**Mean nearest-neighbour distance, density and formation energy of crystals that contain tungsten**

For 15 crystals that contain tungsten I have put together the mean nearest-neighbour distance, density and formation energy below. None of these numbers are measured. They come from PBEsol calculations run in VASP.

| crystal | mean nearest-neighbour distance (Å) | density (g/cm³) | formation energy (eV/atom) |
|---|---|---|---|
| RuW7 (Im-3m) | 2.72 | 18.6 | 0.087 |
| Nb3W4 (C2/m) | 2.76 | 14.7 | -0.071 |
| TaCo4W (P-6m2) | 2.45 | 14.0 | -0.150 |
| TiAlW (Fmm2) | 2.67 | 9.2 | -0.165 |
| NbAl10W (P312) | 2.75 | 4.9 | -0.192 |
| PtWTe2S2 (Cm) | 2.46 | 9.0 | -0.318 |
| NbW3Si6Ge2 (Cm) | 2.61 | 9.5 | -0.380 |
| K3W2Br10O (I4/mmm) | 2.58 | 4.5 | -1.216 |
| W2TeO9 (P4/mmm) | 1.90 | 6.5 | -1.727 |
| FeNiW2O8 (P2) | 1.89 | 7.9 | -1.780 |
| ZnCdWMoO8 (P2) | 1.88 | 6.9 | -1.885 |
| AlInAg2W4O16 (P2) | 1.89 | 7.8 | -1.965 |
| AlCuW2O8 (P2) | 1.88 | 7.8 | -2.149 |
| HfW2GeO8 (Immm) | 1.95 | 9.4 | -2.243 |
| HfWO4 (Cmmm) | 2.02 | 10.0 | -2.604 |

The formation energy and the mean nearest-neighbour distance mostly move together in this table, with a higher formation energy usually meaning a larger mean nearest-neighbour distance. The tendency does not hold for ZnCdWMoO8 and HfWO4. Although ZnCdWMoO8 has a higher formation energy (-1.885 eV/atom against -2.604 eV/atom), its mean nearest-neighbour distance (1.88 Å) is smaller than that of HfWO4 (2.02 Å). Likewise, TaCo4W has a higher formation energy than NbW3Si6Ge2 (-0.150 eV/atom and -0.380 eV/atom), but the mean nearest-neighbour distance of TaCo4W is smaller than that of NbW3Si6Ge2, with 2.45 Å against 2.61 Å.